**Crystals with the half-Heusler structure: band gaps**

Listed here are 8 crystals with the half-Heusler structure with their band gaps, as calculated with PBEsol in Elk 10.4.9. The structures used here had been relaxed beforehand with r2SCAN, not with the method of the calculations themselves. The mean atomic mass in the table is not a result of the calculations. It follows directly from the formula.

| crystal | mean atomic mass (u) | band gap (eV) |
|---|---|---|
| LiZnP | 34.43 | 1.174 |
| ZrSO | 46.43 | 1.090 |
| NbRuP | 74.98 | 0.203 |
| NbRuAs | 89.63 | 0.296 |
| ScAuGe | 104.85 | 0.295 |
| NbRuSb | 105.25 | 0.332 |
| NbRuBi | 134.32 | 0.401 |
| TaRuSb | 134.59 | 0.623 |

No crystal here exceeds the band gap of LiZnP, which is 1.174 eV, and none falls below that of NbRuP, which is 0.203 eV. Sorting the crystals by mean atomic mass brings no clear order into their band gap. Averaged over the 4 crystals that contain niobium, the band gap comes to 0.308 eV, against 0.795 eV for the rest.